The table below lists the work function and density of states near the Fermi level of 14 films that contain nitrogen, calculated with LDA in SIESTA. Before these calculations, the structures had been relaxed with r2SCAN.

```
crystal         crystal structure    film  work function (eV)  DOS within 0.2 eV of the Fermi level (states/eV per atom)
NbWCN(11-20)                 P3m1   8.7 Å                4.23                                                       0.51
Ta2CN(11-20)                 P3m1   6.5 Å                4.08                                                       0.45
TaNbCN(11-20)                P3m1   4.5 Å                3.84                                                       0.64
Nb2CrCN2(010)                Imm2   6.5 Å                3.67                                                       0.52
ZrHf2TiN4(010)               C2/m   4.7 Å                3.25                                                       0.67
Ti3CN2(001)                I4/mmm   6.4 Å                3.22                                                       0.32
TiNbN2(001)              I4_1/amd   4.3 Å                3.14                                                       0.66
Zr2TaC2N(001)              I4/mmm  13.7 Å                3.06                                                       0.35
ZrTiN(100)                 Pmn2_1   4.7 Å                3.01                                                       1.00
Hf3CN2(001)                  Immm   9.6 Å                2.79                                                       0.40
Ti6NO(10-10)                P-31c   8.9 Å                2.74                                                       0.91
YNbN2(11-20)             P6_3/mmc   7.9 Å                2.68                                                       0.52
ZrN(001)                rock salt   6.8 Å                2.48                                                       0.31
Zr3HfNbN5(010)               Imm2   4.5 Å                2.43                                                       0.46
```

The work function ranges from 2.43 eV for Zr3HfNbN5(010) to 4.23 eV for NbWCN(11-20). Knowing the density of states near the Fermi level of one of these crystals doesn't tell you much about its work function.